# Films with (100) faces: surface energy and work function

The table lists 11 films with (100) faces. For each crystal it gives the surface energy and work function. All values were calculated with PBE in VASP 6.6.1.

| crystal | crystal structure | film | surface energy (J/m²) | work function (eV) |
|---|---|---|---|---|
| Pt2Si(100) | I4/mmm | 4.0 Å | 1.47 | 5.3 |
| NiRuSi4(100) | C2/m | 6.3 Å | 1.18 | 5.0 |
| TiVCo2Si2(100) | Pmn2_1 | 5.4 Å | 2.68 | 4.7 |
| Ti2O3(100) | Pnma | 11.8 Å | 1.19 | 4.6 |
| Hf3WO8(100) | Cmmm | 10.2 Å | 1.12 | 4.4 |
| LaSbTe(100) | P4/nmm | 6.6 Å | 0.85 | 4.3 |
| CdAg2(100) | Immm | 9.1 Å | 0.77 | 4.0 |
| GeSn(100) | Fmmm | 5.5 Å | 0.38 | 4.0 |
| SnPb4S5(100) | I4/mmm | 6.3 Å | 0.50 | 3.9 |
| MgZr2TiBi2(100) | Immm | 8.3 Å | 0.89 | 3.8 |
| BaZn2Ga2(100) | P4/nmm | 4.5 Å | 0.68 | 3.1 |

The largest work function belongs to Pt2Si(100), with 5.3 eV. The smallest belongs to BaZn2Ga2(100), with 3.1 eV. The surface energy mostly grows with the work function. A few crystals may break this pattern. An exception: GeSn(100) has a work function of 4.0 eV, above the 3.8 eV of MgZr2TiBi2(100). Its surface energy, 0.38 J/m², is lower than the 0.89 J/m² of MgZr2TiBi2(100). 3 crystals contain silicon. Their mean work function is 5.0 eV. The mean for the others is 4.0 eV.